Mean nearest-neighbour distance, effective electron mass and minimum direct gap of crystals that contain gallium, as calculated

For 6 crystals that contain gallium we calculated the mean nearest-neighbour distance, effective electron mass and minimum direct gap with LDA in VASP, and the table collects the results. Unlike the other columns, the mean atomic mass is fixed by the formula alone.

| crystal | mean nearest-neighbour distance (Å) | electron mass (mₑ) | mean atomic mass (u) | minimum direct gap (eV) |
|---|---|---|---|---|
| Lu2AlGaO6 (C2/m) | 1.954 | 0.396 | 54.26 | 4.0 |
| AlGa3O6 (R-3) | 1.890 | 0.292 | 33.21 | 3.8 |
| GaAlP2 (Pmc2_1) | 2.341 | 0.304 | 39.66 | 1.5 |
| GaAuC2O6 (R-3) | 1.469 | 0.789 | 38.67 | 1.4 |
| Ga2InP3 (I-4m2) | 2.376 | 0.109 | 57.86 | 1.2 |
| YGaBiN3 (P3m1) | 2.296 | 0.157 | 68.27 | 0.5 |

If you scan the effective electron mass column, the top value belongs to GaAuC2O6 with 0.789 mₑ and the bottom value to Ga2InP3 with 0.109 mₑ. As a rough pattern, crystals with a larger mean nearest-neighbour distance tend to have a smaller effective electron mass, though not every pair follows it. One pair that breaks the pattern is Lu2AlGaO6 and AlGa3O6. The mean nearest-neighbour distance of Lu2AlGaO6 is 1.954 Å and that of AlGa3O6 is 1.890 Å, yet the effective electron mass of Lu2AlGaO6, 0.396 mₑ, is larger than the 0.292 mₑ of AlGa3O6. Group the crystals into those that contain oxygen, 3 of them, and the others. The mean effective electron mass is 0.492 mₑ for the first group and 0.190 mₑ for the second.